This page collects calculated volume per atom, band gap, density and formation energy for 8 crystals that contain yttrium. The calculations used PBE in CP2K. With PBE, calculated band gaps usually come out below the measured values.

| crystal | structure | volume per atom (Å³) | band gap (eV) | density (g/cm³) | formation energy (eV/atom) |
|---|---|---|---|---|---|
| YNb | CsCl type | 23.609 | 0.0 | 6.394 | 0.5586 |
| YNi5 | P6/mmm | 13.752 | 0.0 | 7.696 | −0.3352 |
| YAlNi | P-62m | 18.285 | 0.0 | 5.285 | −0.6089 |
| Y4InPd4Bi | P4/m | 22.925 | 0.0 | 8.005 | −0.8779 |
| Y2ScGaN4 | R-3m | 12.716 | 0.6 | 5.689 | −1.3248 |
| Y2Sc3GaN6 | R3 | 14.605 | 1.4 | 4.419 | −1.4868 |
| YTaO4 | I4_1/amd | 14.783 | 4.4 | 6.250 | −3.2183 |
| Y6TaNbO14 | C2/m | 13.353 | 3.0 | 5.829 | −3.4128 |

On the whole, the band gap is smaller in crystals whose formation energy is higher. An example against the trend: YTaO4 has a formation energy of −3.2183 eV/atom, Y6TaNbO14 one of −3.4128 eV/atom. The band gap of YTaO4 is 4.4 eV, which is larger than 3.0 eV for Y6TaNbO14.